# Calculated volume per atom, bulk modulus and density of crystals of three elements

Calculations with LDA in SIESTA give the volume per atom, bulk modulus and density of the 14 crystals of three elements shown in the table.

```
crystal,structure,volume per atom (Å³),bulk modulus (GPa),density (g/cm³)
CuPdO2,R-3m,10.591,201,7.916
LiGa2Ru,Heusler,13.136,139,7.820
LiCu3O2,R-3m,11.847,116,5.363
GaInP2,R3m,22.435,75,4.561
Li2CuSn,F-43m,14.533,69,5.603
Cu4BrCl3,P-43m,18.828,69,4.856
Nb3ReS8,R3m,17.498,66,5.705
PtSnTe4,P-3m1,26.852,65,8.495
WSeS,P3m1,18.119,60,9.008
Hg2TeSe,R3m,30.996,57,8.140
BiSbS3,R3m,23.811,51,5.955
Hf2SeS3,P3m1,21.237,46,6.935
Mg2TeS,Cm,27.040,40,3.197
Na7LiS4,P-43m,21.168,34,1.936
```

- In most cases the volume per atom is smaller where the bulk modulus is higher.
- The tendency does not hold for GaInP2 and WSeS: the bulk modulus of GaInP2 is higher (75 GPa against 60 GPa), while its volume per atom is larger (22.435 Å³ against 18.119 Å³).
- A second deviation occurs between PtSnTe4 and Na7LiS4, where the higher bulk modulus belongs to PtSnTe4 (65 GPa against 34 GPa) but the volume per atom of PtSnTe4, 26.852 Å³, is larger than that of Na7LiS4, 21.168 Å³.
- The bulk modulus of Nb3ReS8 (66 GPa) is close to that of PtSnTe4 (65 GPa), while the volume per atom is 17.498 Å³ and 26.852 Å³ respectively.